Crystals with the fluorite structure, calculated formation energy and lattice parameter a

The table lists formation energy and lattice parameter a for 9 crystals with the fluorite structure, calculated with PET-OMAD-S in UPET.

```
crystal  formation energy (eV/atom)   a (Å)
LuI2                        -0.9536  7.3697
LuBr2                       -1.2830  6.7946
CaCl2                       -2.4239  6.6222
CuSn2                       -0.0112  6.3863
RhSn2                       -0.4508  6.3152
SiGe2                        0.3195  6.1162
ZnGa2                        0.0344  5.9942
WSi2                         0.3763  5.8270
LuN2                         0.2669  5.2475
```

A larger lattice parameter a generally goes with a lower formation energy here, though not in every case. LuI2 and CaCl2 go against this: LuI2 has the larger lattice parameter a (7.3697 Å against 6.6222 Å) but the higher formation energy (-0.9536 eV/atom against -2.4239 eV/atom). Formation energy spans from -2.4239 eV/atom for CaCl2 to 0.3763 eV/atom for WSi2.